Computed gap between filled and empty levels and outward shift of the neighbours of point defects in crystals that contain selenium

This table lists the gap between filled and empty levels and outward shift of the neighbours of 13 point defects in crystals that contain selenium. All values were calculated with PBE in GPAW.

\begin{tabular}{lrrrr}
\hline
crystal & crystal structure & defect & gap between filled and empty levels (eV) & mean outward shift of neighbours (Å) \\
\hline
GeAsSe & – & Ge vacancy (site 2 of 2), sheet, cell of 23 atoms & 0.75 & -0.586 \\
SnSe2 & – & Sn vacancy, sheet, cell of 35 atoms & 0.38 & -0.258 \\
BiSb3Te4Se2 & – & Se vacancy (next to 2 Bi and 4 Sb), sheet, cell of 19 atoms & 0.32 & -0.105 \\
Pb2SeS & R-3m & Se vacancy, cell of 27 atoms & 0.46 & -0.074 \\
ZrHf2Se3S3 & – & Zr-on-Hf antisite (next to 2 S and 4 Se), sheet, cell of 27 atoms & 0.72 & 0.013 \\
GaCuSeS & I2\_12\_12\_1 & Se vacancy, cell of 31 atoms & 0.49 & 0.027 \\
Cd2HgSeS2 & P3m1 & Hg-on-Cd antisite (next to 3 S and 1 Se), cell of 24 atoms & 0.10 & 0.030 \\
InBi2SbTe3Se3 & – & In-on-Te antisite (next to 2 Bi, 2 In and 2 Sb), sheet, cell of 20 atoms & 0.00 & 0.045 \\
ZnSe & wurtzite & Zn-on-Se antisite, cell of 36 atoms & 0.00 & 0.059 \\
Al2In2Te3Se3 & – & Te-on-In antisite (5-fold site), sheet, cell of 20 atoms & 0.00 & 0.060 \\
BaAg2SnSe4 & I222 & Ba vacancy, cell of 31 atoms & 0.00 & 0.068 \\
Ge2SnTe2Se & P3m1 & Sn-on-Ge antisite (6-fold site), cell of 24 atoms & 0.28 & 0.076 \\
Hf3Se2S4 & – & Se vacancy (site 2 of 2), sheet, cell of 26 atoms & 0.00 & 0.324 \\
\hline
\end{tabular}

Crystals with a larger gap between filled and empty levels tend to have a smaller outward shift of the neighbours. Compare the Sn-on-Ge antisite in Ge2SnTe2Se with the In-on-Te antisite in InBi2SbTe3Se3. The gap between filled and empty levels is 0.28 eV for the Sn-on-Ge antisite in Ge2SnTe2Se and 0.00 eV for the In-on-Te antisite in InBi2SbTe3Se3. By the tendency, you would expect the opposite of what we find: the outward shift of the neighbours of the Sn-on-Ge antisite in Ge2SnTe2Se is larger, 0.076 Å against 0.045 Å.